This memo covers 12 crystals of space group R-3m that contain sulfur. For each, elastic constant C13, elastic constant C11 and mean nearest-neighbour distance were calculated with PBEsol, using VASP.

| crystal | C13 (GPa) | C11 (GPa) | mean nearest-neighbour distance (Å) |
|---|---|---|---|
| YTlS2 | 33.95 | 92.4 | 2.84 |
| BaMgS2 | 40.49 | 82.9 | 2.81 |
| KLuS2 | 26.37 | 101.0 | 2.80 |
| CdPbS2 | 55.60 | 106.3 | 2.78 |
| SrMgS2 | 40.88 | 106.2 | 2.73 |
| LiYS2 | 25.39 | 120.0 | 2.69 |
| CaMgS2 | 42.06 | 125.1 | 2.67 |
| ScAuS2 | 65.21 | 78.2 | 2.34 |
| AuIrS2 | 108.59 | 177.0 | 2.30 |
| LaCuS2 | 47.87 | 68.0 | 2.29 |
| Cs2CdS2O6 | 18.53 | 95.7 | 1.90 |
| Cs2ZnS2O6 | 16.60 | 108.5 | 1.87 |

No clear link between the elastic constant C11 and the mean nearest-neighbour distance appears in these results. Moving down the group in CaMgS2 2.67 Å, SrMgS2 2.73 Å, BaMgS2 2.81 Å, the mean nearest-neighbour distance increases every time. YTlS2 has the largest mean nearest-neighbour distance in the table, at 2.84 Å. Cs2ZnS2O6 has the smallest, at 1.87 Å.